## Calculated maximum atomic spin moment, substitution energy and gap between filled and empty levels for phosphorus-doped crystals that contain oxygen

The table covers 9 phosphorus-doped crystals that contain oxygen. For each one it lists the maximum atomic spin moment, substitution energy and gap between filled and empty levels, as calculated in VASP with PBEsol.

```
crystal    crystal structure                     defect  max. spin moment of an atom (μB)  substitution energy (eV)  gap between filled and empty levels (eV)
GeO2                P4_2/mnm  P-doped, cell of 24 atoms                             0.392                      6.96                                     0.000
TiBi2O5               Cmc2_1  P-doped, cell of 32 atoms                             0.300                      5.61                                     0.363
Ba2LaNbO6               C2/m  P-doped, cell of 40 atoms                             0.298                      6.66                                     0.395
Al2SiO5                 Pnma  P-doped, cell of 32 atoms                             0.353                      8.40                                     0.397
LaScTa2O8                 Cm  P-doped, cell of 24 atoms                             0.276                      6.06                                     0.458
BiVO4               I4_1/amd  P-doped, cell of 36 atoms                             0.333                      5.91                                     0.511
ZrTiO4                Pmc2_1  P-doped, cell of 24 atoms                             0.309                      6.59                                     0.543
TaAlO4                  C2/m  P-doped, cell of 36 atoms                             0.336                      8.50                                     0.835
SnSiO4                  P2_1  P-doped, cell of 24 atoms                             0.378                      4.84                                     1.063
```

If you look for a link between gap between filled and empty levels and substitution energy in these data, you will not find a clear one.

Each defect is taken as neutral, and any atom added or removed is exchanged with the pure element.